Here we give calculated change in volume per atom and distance to the site's neighbours for 8 point defects in crystals that contain silver. All values come from r2SCAN+D4 runs in the unnamed plane-wave code.

| crystal | crystal structure | defect | change in volume (%) | mean distance to neighbours (Å) |
|---|---|---|---|---|
| BaAgBi | P6_3/mmc | K-doped, cell of 24 atoms | 0.10 | 3.6976 |
| In4CuAg | I422 | 25% Mg | 0.93 | 2.8847 |
| GaAg3 | Cu3Au type | Zn-doped, cell of 32 atoms | −0.51 | 2.8548 |
| AlAg2BS4 | I-4 | In-doped, cell of 40 atoms | 4.00 | 2.4307 |
| Ag3SO4F | P-43m | Cd-doped, cell of 36 atoms | 0.71 | 2.3169 |
| AlAgSeS | R3m | 7.69% Zn, +3% biaxial strain in the (0001) plane | 0.03 | 2.2095 |
| Ag2O3 | Fdd2 | 12.5% In | 0.63 | 2.1472 |
| AlAgO2 | R-3m | Zn-doped, cell of 28 atoms | 1.30 | 2.0551 |

Within this set, distance to the site's neighbours and change in volume per atom appear unrelated. Taken as a group, the 3 crystals that contain oxygen have a mean distance to the site's neighbours of 2.1731 Å, while the others have one of 2.8155 Å. Of all entries, K-doped BaAgBi has the largest distance to the site's neighbours, at 3.6976 Å, and Zn-doped AlAgO2 the smallest, at 2.0551 Å.